Listed in the table are the minimum direct gap, mean nearest-neighbour distance and energy above the bulk of 8 sheets that contain chlorine, computed with PBE+D3(BJ) using the GPAW code.

```
crystal             form  minimum direct gap (eV)  mean nearest-neighbour distance (Å)  energy above the bulk (J/m²)
LuVAs2Cl2   single layer                    0.530                                 2.45                          0.34
TiPbCl6     single layer                    2.009                                 2.42                          0.19
CuCl            4 layers                    2.247                                 2.16                          0.27
LiBiCl4         2 layers                    3.090                                 2.63                          0.18
LiGaCl4         2 layers                    3.241                                 2.39                          0.20
MgCdBr2Cl2      3 layers                    3.519                                 2.60                          0.20
CaMg2Cl6        2 layers                    5.454                                 2.53                          0.20
BeCl2           2 layers                    6.253                                 2.25                          0.22
```

The minimum direct gap is largest for BeCl2 (6.253 eV) and smallest for LuVAs2Cl2 (0.530 eV). There is no obvious tendency connecting minimum direct gap and energy above the bulk in this table, so one cannot be used to guess the other.